For 12 chlorine-doped crystals, the density of states near the Fermi level and substitution energy were calculated with PBE, using Quantum ESPRESSO. The results are given in the following table.

```
crystal    crystal structure                                                              defect  DOS within 0.4 eV of the Fermi level (states/eV per atom)  substitution energy (eV)
Ba2HfTaO6             P4/mmm                                          Cl-doped, cell of 30 atoms                                                       0.20                       4.9
RhO2                P4_2/mnm                                          Cl-doped, cell of 24 atoms                                                       0.63                       2.1
NbMoCN                  P3m1                                          Cl-doped, cell of 36 atoms                                                       0.39                       4.2
LiB2C4                  Cmmm                                          Cl-doped, cell of 28 atoms                                                       0.07                       1.9
TaNb3O8                 Cmmm                                          Cl-doped, cell of 24 atoms                                                       0.36                       2.6
Ta4C3                    R3m                                          Cl-doped, cell of 28 atoms                                                       0.39                       4.4
MnB2                  P6/mmm                                          Cl-doped, cell of 24 atoms                                                       0.40                       5.8
Ti4C3N                  R-3m                                          Cl-doped, cell of 32 atoms                                                       0.27                       3.3
Zr5C2N3                 R-3m                                          Cl-doped, cell of 40 atoms                                                       0.29                       1.9
Zr4HfN5                 I4/m                                          Cl-doped, cell of 40 atoms                                                       0.35                       4.2
TiV3O8                  Cmmm                                          Cl-doped, cell of 24 atoms                                                       0.40                       2.3
YB2                   P6/mmm  Cl-doped, −1% biaxial strain in the (0001) plane, cell of 24 atoms                                                       0.27                       1.1
```

No clear connection between the substitution energy and the density of states near the Fermi level is apparent in these data. The substitution energy ranges from 1.1 eV for Cl-doped YB2 to 5.8 eV for Cl-doped MnB2. Energies are stated for neutral defects, where atoms are exchanged with the pure elements.